**Elastic constant C13, Poisson's ratio and bulk modulus of crystals that contain antimony**

Here we look at 14 crystals that contain antimony. For each one, LDA calculations in CP2K gave the elastic constant C13, Poisson's ratio and bulk modulus shown in the table.

```
crystal            C13 (GPa)  Poisson's ratio  bulk modulus (GPa)
AlIn2Sb3 (P3m1)        27.78            0.281               49.62
GeSb2Te2Se2 (R3m)      30.12            0.231               46.34
Bi3SbSe6 (R3m)         30.55            0.245               46.90
Ge2Sb2Se5 (P-3m1)      31.90            0.220               51.96
AlSbTe2Se (R3m)        21.65            0.299               38.74
SbAsTeSe2 (R3m)        34.30            0.241               51.50
AlGaSbP (P3m1)         31.76            0.268               66.20
SbI3 (P-31m)            5.87            0.280               13.11
Ga3SbAs2 (I-4m2)       46.69            0.246               65.73
In2SbP (P-4m2)         44.09            0.297               56.41
In4Sb2AsP (I-4)        43.34            0.295               54.62
GaInSb2 (P-4m2)        38.09            0.274               50.43
CsHgSb (P6_3/mmc)      10.51            0.278               27.37
Al2SbAs (R3m)          32.60            0.260               63.30
```

Crystals with a higher bulk modulus mostly have a higher elastic constant C13 as well. An exception is AlGaSbP: its bulk modulus is higher than that of In4Sb2AsP (66.20 GPa against 54.62 GPa), yet its elastic constant C13 is lower (31.76 GPa against 43.34 GPa). The highest elastic constant C13 in the table belongs to Ga3SbAs2 (46.69 GPa), the lowest to SbI3 (5.87 GPa).